Mercury-doped crystals that contain arsenic: change in volume per atom and distance to the site's neighbours

All values in the table below are results of calculations with MACE-MPA-0 in MACE 0.3.16. They give the change in volume per atom and distance to the site's neighbours of 12 mercury-doped crystals that contain arsenic.

| crystal | crystal structure | defect | change in volume (%) | mean distance to neighbours (Å) |
|---|---|---|---|---|
| AlBAs2 | Cm | Hg-doped, cell of 32 atoms | 4.63 | 2.62 |
| Al2GaAs3 | P3m1 | Hg-doped, cell of 24 atoms | 2.23 | 2.63 |
| AlGa5As6 | Pm | Hg-doped, cell of 24 atoms | 2.21 | 2.61 |
| GaAs | zinc blende | Hg-doped, cell of 32 atoms | 1.66 | 2.62 |
| Al2In2SbAs3 | R3m | Hg-doped, cell of 32 atoms | 1.39 | 2.73 |
| Ga2SbAs | R3m | Hg-doped, cell of 28 atoms | 1.23 | 2.72 |
| EuAl2GaAs | P3m1 | Hg-doped, cell of 30 atoms | 1.05 | 2.92 |
| Ga3In4As7 | R3m | Hg-doped, cell of 42 atoms | 0.92 | 2.70 |
| In2AsN | R3m | Hg-doped, cell of 28 atoms | 0.51 | 2.52 |
| AlGaInAs3 | Pmm2 | Hg-doped, cell of 24 atoms | 0.32 | 2.65 |
| AlInSbAs | Pmm2 | Hg-doped, cell of 32 atoms | 0.03 | 2.76 |
| GaInAsP | P3m1 | Hg-doped, cell of 32 atoms | -0.35 | 2.60 |

Of all crystals listed, Hg-doped EuAl2GaAs has the largest distance to the site's neighbours (2.92 Å) and Hg-doped In2AsN the smallest (2.52 Å). For the crystals in the table, the distance to the site's neighbours does not follow the change in volume per atom in any evident way.